Calculations with MACE-MPA-0 in MACE 0.3.16 gave the longitudinal speed of sound, estimated Vickers hardness and volume per atom shown here. The set covers 11 crystals that contain boron.

| crystal | longitudinal speed of sound (km/s) | estimated Vickers hardness (GPa) | volume per atom (Å³) |
|---|---|---|---|
| AlB2PN2 (I-4m2) | 9.3 | 13.69 | 9.3 |
| Al2GaBP3N (Amm2) | 6.6 | 6.21 | 15.8 |
| Al2B2SbP3 (Fmm2) | 6.3 | 5.46 | 17.5 |
| B8Sb4AsP3 (I-4m2) | 6.2 | 7.38 | 15.2 |
| B6Sb5As (Cm) | 5.7 | 8.25 | 17.8 |
| Al3BSb2As2 (Pmm2) | 4.9 | 3.99 | 23.7 |
| Al2BSb2As (Cm) | 4.8 | 4.20 | 23.5 |
| Al3BSb2As2 (Amm2) | 4.8 | 3.96 | 23.5 |
| In2BAsP2 (Imm2) | 4.6 | 4.03 | 22.0 |
| Al3B2Sb4As (Imm2) | 4.5 | 3.46 | 23.7 |
| InBAsP (I2_12_12_1) | 4.4 | 3.44 | 19.5 |

A larger volume per atom usually goes with a lower estimated Vickers hardness in this table. Al3BSb2As2 (Pmm2) goes against this. Its volume per atom is larger than that of InBAsP (23.7 Å³ against 19.5 Å³). Yet its estimated Vickers hardness is higher (3.99 GPa against 3.44 GPa).

The same break in the trend appears for B6Sb5As and Al2GaBP3N. The volume per atom of B6Sb5As (17.8 Å³) is larger than that of Al2GaBP3N (15.8 Å³). Even so, the estimated Vickers hardness of B6Sb5As (8.25 GPa) is higher than that of Al2GaBP3N (6.21 GPa). Group 1: the 8 crystals that contain arsenic, mean volume per atom 21.1 Å³. Group 2: all others, mean volume per atom 14.2 Å³.